# Results for crystals that contain magnesium: elastic constant C13 and elastic constant C12

For 19 crystals that contain magnesium, the elastic constant C13 and elastic constant C12 were computed with MACE using MACE-MPA-0. The values are collected in the table below.

<table>
<tr><th>crystal</th><th>structure</th><th>C13 (GPa)</th><th>C12 (GPa)</th></tr>
<tr><td>MgNbC2</td><td>P4/mmm</td><td>106.71</td><td>159.39</td></tr>
<tr><td>Mg2HfTiO6</td><td>P4/mmm</td><td>100.63</td><td>178.72</td></tr>
<tr><td>LiMgPt4</td><td>P-6</td><td>94.60</td><td>133.46</td></tr>
<tr><td>Mg3CdO4</td><td>P-4m2</td><td>89.35</td><td>43.99</td></tr>
<tr><td>MgCdO2</td><td>P-4m2</td><td>86.17</td><td>48.00</td></tr>
<tr><td>MgZnNiAu</td><td>P4/mmm</td><td>85.94</td><td>32.96</td></tr>
<tr><td>MgCd4O5</td><td>R3m</td><td>73.62</td><td>67.93</td></tr>
<tr><td>MgZn2CdO4</td><td>R3m</td><td>71.46</td><td>76.16</td></tr>
<tr><td>BaLi2MgAs2O8</td><td>P-3</td><td>45.54</td><td>53.83</td></tr>
<tr><td>Mg3Se2S</td><td>I-4m2</td><td>43.84</td><td>27.92</td></tr>
<tr><td>Mg4BeSe5</td><td>I-4</td><td>42.65</td><td>36.88</td></tr>
<tr><td>Mg4ZnSe5</td><td>I4/m</td><td>37.81</td><td>37.15</td></tr>
<tr><td>MgHgS2</td><td>R3m</td><td>34.86</td><td>42.99</td></tr>
<tr><td>MgCu2SiS4</td><td>P-3m1</td><td>34.75</td><td>19.69</td></tr>
<tr><td>BaMgS2</td><td>R-3m</td><td>34.58</td><td>46.95</td></tr>
<tr><td>Mg3HgSe2S2</td><td>P3m1</td><td>31.96</td><td>41.99</td></tr>
<tr><td>Mg3Zn2CdSe6</td><td>P3m1</td><td>29.33</td><td>35.63</td></tr>
<tr><td>MgPbS2</td><td>P3m1</td><td>25.04</td><td>27.31</td></tr>
<tr><td>Na2MgSi2O6</td><td>R-3</td><td>14.51</td><td>32.31</td></tr>
</table>

No crystal in the table exceeds MgNbC2 in elastic constant C13 (106.71 GPa), and none falls below Na2MgSi2O6 (14.51 GPa). Where the elastic constant C13 is higher, the elastic constant C12 is usually higher too.

A comparison of MgZnNiAu with BaMgS2 runs the other way. With 85.94 GPa against 34.58 GPa, the elastic constant C13 of MgZnNiAu is higher, while its elastic constant C12, 32.96 GPa against 46.95 GPa, is lower. The 6 crystals that contain sulfur have a mean elastic constant C13 of 34.17 GPa, compared with 67.56 GPa for the rest.